## Minimum direct gaps of crystals of three elements: Calculated Values

The minimum direct gaps of 10 crystals of three elements were computed in GPAW 26.7.0 with local orbitals at the PBE+D3(BJ) level and are listed here. The mean atomic mass column is derived from each formula rather than computed.

| crystal | structure | mean atomic mass (u) | minimum direct gap (eV) |
|---|---|---|---|
| GaInSe2 | R3m | 85.62 | 0.301 |
| Sn5Se7S3 | Cm | 82.84 | 0.669 |
| InBiSe3 | R3m | 112.14 | 0.786 |
| SbSeI | Pnma | 109.21 | 1.339 |
| AlInO3 | R3m | 37.96 | 2.314 |
| ZnPS3 | C2/m | 38.51 | 2.475 |
| AlB5N6 | P-6m2 | 13.76 | 2.520 |
| ZnCd2Cl6 | C2/m | 55.88 | 3.801 |
| MgZnCl4 | P2/m | 38.58 | 4.502 |
| Mg2ZnCl6 | C2/m | 36.30 | 4.843 |

- At 4.843 eV, the minimum direct gap of Mg2ZnCl6 is the largest in the set, and at 0.301 eV, that of GaInSe2 is the smallest.
- Where the mean atomic mass is higher, the minimum direct gap is usually smaller.
- ZnCd2Cl6 and AlInO3 run against this tendency: ZnCd2Cl6 has the higher mean atomic mass (55.88 u against 37.96 u), yet its minimum direct gap is larger, 3.801 eV against 2.314 eV.
- The mean atomic mass barely differs between AlInO3 (37.96 u) and MgZnCl4 (38.58 u), while the minimum direct gap does: 2.314 eV against 4.502 eV.